For 10 crystals of space group P6_3mc, the formation energy and mean nearest-neighbour distance were calculated with r2SCAN+D3(BJ) using VASP 6.6.1. The results are given in the table below. The mean atomic mass was not calculated but followed directly from the formula of each crystal.

| crystal | mean atomic mass (u) | formation energy (eV/atom) | mean nearest-neighbour distance (Å) |
|---|---|---|---|
| HgS | 116.33 | -0.23 | 2.557 |
| GaInS2 | 62.17 | -0.75 | 2.427 |
| TaSe2 | 112.96 | -0.92 | 2.593 |
| TaSbC2 | 81.68 | 0.57 | 2.096 |
| Ga2TeSe | 86.50 | -0.52 | 2.495 |
| MoN | 54.98 | -0.60 | 2.140 |
| In2SbI | 119.58 | -0.23 | 2.912 |
| SiC | 20.05 | -0.38 | 1.878 |
| WAsBr | 112.89 | -0.10 | 2.566 |
| MoTeS | 85.20 | -0.63 | 2.519 |

- The mean nearest-neighbour distance was largest for In2SbI (2.912 Å) and smallest for SiC (1.878 Å).
- In most cases, a higher mean atomic mass was accompanied by a larger mean nearest-neighbour distance.
- The trend was broken by HgS and TaSe2: although the mean atomic mass was higher for HgS (116.33 u) than for TaSe2 (112.96 u), the mean nearest-neighbour distance of HgS was smaller, at 2.557 Å against 2.593 Å.